This page collects 12 crystals of three elements together with their bulk modulus, volume per atom and shear modulus, which we calculated with SevenNet-0 using SevenNet. The mean atomic mass is included for reference and is fixed by the formula, not by any calculation.

```
crystal,structure,bulk modulus (GPa),mean atomic mass (u),volume per atom (Å³),shear modulus (GPa)
Sc2AlN3,C2/m,239.29,26.49,10.6,121.0
Si7GeC8,R3m,203.28,22.83,10.7,117.0
CoCu2Mo,Amm2,181.99,70.49,12.6,44.0
TaW2Mo2,I4/mmm,243.34,148.11,16.6,26.1
BeWO4,F-43m,76.79,42.81,20.7,25.3
ZrHfMn4,P6_3mc,169.70,81.58,14.3,22.3
Ga5SbAs4,R3m,51.58,77.01,24.9,21.5
YMgIr,Imma,86.85,101.81,20.2,21.2
NiCuSn2,Pnnm,88.81,89.91,18.4,18.2
ScHfGa4,Pmmm,102.86,83.72,17.7,15.1
LiScTe2,R3m,19.90,76.77,34.1,6.3
Li2SnTe3,Cm,18.39,85.90,32.7,5.9
```

The volume per atom and the shear modulus broadly move in opposite directions here, with a larger volume per atom typically paired with a lower shear modulus. BeWO4 and ScHfGa4 break the pattern: BeWO4 has the larger volume per atom of the two (20.7 Å³ versus 17.7 Å³), and still its shear modulus (25.3 GPa) is higher than that of ScHfGa4 (15.1 GPa). Sc2AlN3 shows the highest shear modulus in this set, 121.0 GPa, and Li2SnTe3 the lowest, 5.9 GPa.